# Calculated density and Young's modulus of crystals of space group R3m

For 12 crystals of space group R3m, density and Young's modulus were computed at the PET-OMat-S level using UPET and are summarized in the table.

```
crystal	density (g/cm³)	Young's modulus (GPa)
ZrWMoC2	10.173	287
Zr2Co2SbAs	7.745	197
ZrHfN2	8.204	196
TiNbSiC	5.471	130
Al4AsP2N	2.866	101
Al4CdAs4Se	4.046	86
Mg4SnTeSe4	4.688	82
Al4InP4N	3.041	80
SrMgTeSe	4.580	52
Zn2NiAuGe2	8.545	52
MgSnTeSe	5.303	52
VCrCd2Pt2	10.408	36
```

Among the listed crystals, Young's modulus is highest for ZrWMoC2 (287 GPa) and lowest for VCrCd2Pt2 (36 GPa). No correlation between density and Young's modulus can be identified from these values. The Young's modulus averages 227 GPa over the 3 entries that contain zirconium and 75 GPa over all other entries.